**Crystals that contain nitrogen and their calculated elastic constant C12, formation energy, elastic constant C13 and shear modulus**

PBEsol calculations with the unnamed plane-wave code were performed for 16 crystals that contain nitrogen, and the resulting elastic constant C12, formation energy, elastic constant C13 and shear modulus are given in the table.

| crystal | structure | C12 (GPa) | formation energy (eV/atom) | C13 (GPa) | shear modulus (GPa) |
|---|---|---|---|---|---|
| NbMoN | P3m1 | 118 | -0.58 | 234.66 | 97 |
| Ti2MoCN2 | P3m1 | 158 | -1.20 | 214.12 | 185 |
| TiMoN2 | P312 | 209 | -1.18 | 188.38 | 224 |
| Zr2SiN3 | P-3m1 | 153 | -1.22 | 180.90 | 127 |
| TiCoN2 | P3m1 | 187 | -0.84 | 174.85 | 100 |
| TiInN2 | P4/mmm | 126 | -0.55 | 148.85 | 106 |
| HfCuN2 | I4_1/amd | 189 | -0.75 | 140.48 | 84 |
| Ti3InN2 | P6_3/mmc | 82 | -1.45 | 113.19 | 120 |
| Sc3GaN4 | R-3m | 128 | -1.57 | 101.47 | 128 |
| Hf2AlN | R-3m | 68 | -1.10 | 100.42 | 95 |
| ZrCdN2 | P3m1 | 115 | -0.82 | 99.43 | 58 |
| ScGaN2 | R-3m | 129 | -1.08 | 98.18 | 132 |
| Al4PN3 | P3m1 | 97 | -1.01 | 97.01 | 72 |
| Ga2InAsN2 | P3m1 | 77 | -0.06 | 69.30 | 45 |
| MgSn3C4N8 | R-3m | 41 | 0.00 | 60.16 | 25 |
| LiPbN | P4_2/mmc | 31 | 0.19 | 50.60 | 11 |

Among the crystals listed, LiPbN exhibits the highest formation energy, at 0.19 eV/atom, while Sc3GaN4 exhibits the lowest, at -1.57 eV/atom. A higher formation energy is generally accompanied by a lower shear modulus, although the trend is not strict. One counterexample is found in TiInN2, whose formation energy is higher than that of Al4PN3 (-0.55 eV/atom against -1.01 eV/atom) while its shear modulus is higher (106 GPa against 72 GPa).